### Crystals that contain sulfur: band gaps

The table below lists the band gaps of 10 crystals that contain sulfur, calculated with optB88-vdW in Quantum ESPRESSO. The geometries used were taken from prior relaxations with PBE+D3(BJ). The mean atomic mass column was taken from the formula, not from the calculations.

\begin{tabular}{lrrr}
\hline
crystal & structure & mean atomic mass (u) & band gap (eV) \\
\hline
Al4TeSeS2 & P3m1 & 47.33 & 0.408 \\
ZrTiSn2S8 & P2/m & 52.75 & 0.000 \\
WMo3S8 & Imm2 & 60.68 & 0.775 \\
NbMoSe2S2 & P3m1 & 68.49 & 0.000 \\
Sn3Se2S4 & P-3m1 & 71.37 & 0.514 \\
Sb4Se3S3 & Pmn2\_1 & 82.01 & 0.923 \\
WS2 & R3m & 82.65 & 0.894 \\
TaNbW2Se4S4 & P-6m2 & 90.47 & 0.000 \\
Pt2Se3S & P3m1 & 109.86 & 0.000 \\
InBiTe2S & Cm & 122.21 & 0.206 \\
\hline
\end{tabular}

The band gap and the mean atomic mass appeared unrelated for this set.